Listed here are the change in volume per atom and distance to the site's neighbours of 14 point defects in crystals that contain selenium. Each value was computed with MACE-MPA-0+D3(BJ) in MACE.

| crystal | crystal structure | defect | change in volume (%) | mean distance to neighbours (Å) |
|---|---|---|---|---|
| WMoSe2S2 | P3m1 | I-doped, cell of 24 atoms | 3.06 | 2.76 |
| CuSeCN | R3m | P-doped, cell of 32 atoms | -1.79 | 1.72 |
| HfSn2SeS5 | P3m1 | 20% Sb | 4.73 | 3.06 |
| GaSe | P-6m2 | Cu-doped, cell of 32 atoms | 0.03 | 2.37 |
| Ga4Se3S | P3m1 | 12.5% Hg | 1.56 | 2.70 |
| WMoSeS3 | P3m1 | 25% Bi | 1.25 | 2.98 |
| ZnCdSeS | P3m1 | P-doped, cell of 36 atoms | 0.15 | 2.41 |
| HfSe2 | CdI2 type | P-doped, cell of 27 atoms | -0.79 | 2.51 |
| InSe | R3m | Sr-doped, cell of 28 atoms | 4.16 | 3.00 |
| Al3Ga5Se8 | P3m1 | 16.7% Cd | 0.82 | 2.62 |
| ZrSe2 | CdI2 type | 11.1% Lu, +0.75% biaxial strain in the (0001) plane | -0.18 | 2.77 |
| ZrTiSe2S2 | P3m1 | 25% As | -1.25 | 2.68 |
| GaInSe2 | R3m | 7.14% Sb | 0.41 | 2.77 |
| GaInTeSe | P3m1 | Sb-doped, cell of 32 atoms | -0.10 | 2.64 |

A larger distance to the site's neighbours goes with a larger change in volume per atom in most cases here. An exception is ZrSe2 with 11.1% Lu. It has a larger distance to the site's neighbours than Al3Ga5Se8 with 16.7% Cd (2.77 Å and 2.62 Å), yet a smaller change in volume per atom (-0.18 % and 0.82 %). For distance to the site's neighbours, WMoSeS3 with 25% Bi and Sr-doped InSe are close, at 2.98 Å and 3.00 Å. For change in volume per atom they are far apart, at 1.25 % and 4.16 %.